Below are 8 crystals that contain fluorine. For each one, the table shows the mean nearest-neighbour distance, formation energy and band gap that come out of our PW91 calculations in VASP. Keep in mind that PW91 usually underestimates band gaps compared with measurements.

\begin{tabular}{lrrrr}
\hline
crystal & structure & mean nearest-neighbour distance (Å) & formation energy (eV/atom) & band gap (eV) \\
\hline
GaF3 & R-3c & 1.9211 & -2.615 & 4.69 \\
ScGaF6 & R-3 & 1.9309 & -3.321 & 6.31 \\
LiNbF6 & R-3 & 1.9345 & -3.210 & 5.30 \\
ZnWF6 & R-3 & 1.9939 & -2.261 & 0.00 \\
MnWF6 & R-3 & 1.9982 & -2.370 & 0.00 \\
Li2F & CdI2 type & 2.0416 & -1.900 & 0.00 \\
Ca3MgF8 & Pm-3m & 2.2729 & -3.830 & 6.45 \\
Na2F & CdI2 type & 2.4005 & -1.745 & 0.00 \\
\hline
\end{tabular}

Of all these crystals, Ca3MgF8 shows the lowest formation energy at -3.830 eV/atom, while Na2F reaches -1.745 eV/atom, the highest formation energy here. The table shows a clear tendency. Crystals whose formation energy is higher mostly have a band gap that is smaller.